Below are 16 crystals that contain silver with their elastic constant C33, maximum zone-centre phonon frequency without LO shift, elastic constant C12 and volume per atom, as calculated in UPET with PET-MAD-S 1.6.

```
crystal                 C33 (GPa)  max. phonon at Γ, no LO shift (cm⁻¹)  C12 (GPa)  volume per atom (Å³)
InCuAgAu (P3m1)            150.19                                196.97       83.0                  17.5
La3AgIr8 (R3m)             275.90                                231.59      139.9                  18.7
Ag4AsBr (R-3m)              30.79                                209.10       41.4                  22.4
Cs2TiAg2Te4 (P4_2/mcm)      27.48                                277.64       13.0                  35.8
Cu2AgPSe4 (I-42m)           70.96                                353.70       55.6                  21.8
Li4CuAgP2 (R3m)            161.37                                450.87       47.5                  13.1
KAgF2 (P-3m1)              105.99                                305.70       41.9                  16.6
BeAg2GeS4 (I-4)             75.22                                518.73       55.2                  19.8
InAgSe2 (P4/nmm)            87.84                                220.29       40.9                  23.0
CuAgSn (R-3m)              120.22                                194.58       63.1                  19.3
Cs2TiAg2Se4 (P4_2/mcm)      35.49                                320.74       13.6                  30.6
Ca4Li2CdAg (R-3m)           54.51                                272.82       16.2                  27.6
Cs2YAgCl6 (P4/mmm)          29.96                                291.62       15.4                  32.0
LiCdAg2 (P4/mmm)            80.18                                337.60       58.4                  17.1
LiAl2AgTe4 (I-4)            49.33                                328.73       28.8                  30.2
TiAgIrRu (P3m1)            276.41                                214.53      133.1                  15.1
```

- On the whole, the elastic constant C33 and the volume per atom move in opposite directions: a higher elastic constant C33 tends to come with a smaller volume per atom.
- La3AgIr8 and KAgF2 go the other way. Although the elastic constant C33 of La3AgIr8 (275.90 GPa) is higher than that of KAgF2 (105.99 GPa), the volume per atom of La3AgIr8 (18.7 Å³) is larger than that of KAgF2 (16.6 Å³).
- The highest elastic constant C33 in the table belongs to TiAgIrRu (276.41 GPa), the lowest elastic constant C33 to Cs2TiAg2Te4 (27.48 GPa).
- Averaged over the 3 crystals that contain caesium, the elastic constant C33 is 30.98 GPa. For the rest it is 118.38 GPa.